Table of minimum direct gaps: crystals of space group C2/m that contain selenium

The table below lists the minimum direct gaps of 6 crystals of space group C2/m that contain selenium, calculated at the mBJ level with VASP 6.6.1. Structural relaxation was carried out separately, with PBEsol, prior to these calculations. The mean atomic mass column comes from the formula alone and involves no calculation.

```
crystal,mean atomic mass (u),minimum direct gap (eV)
Pb4TeSe3,149.2,0.923
Sn2Pb2Te3Se,139.2,0.463
Pb7Se5S2,136.4,0.857
Pb5Se3S2,133.7,0.875
Pb6SeS5,123.5,0.927
AlInSe3,75.7,0.968
```

The largest minimum direct gap belongs to AlInSe3 (0.968 eV) and the smallest to Sn2Pb2Te3Se (0.463 eV). On the whole, crystals with a higher mean atomic mass have a smaller minimum direct gap. This does not hold for every pair. Pb4TeSe3 has the higher mean atomic mass (149.2 u against 136.4 u for Pb7Se5S2), yet its minimum direct gap is larger: 0.923 eV against 0.857 eV.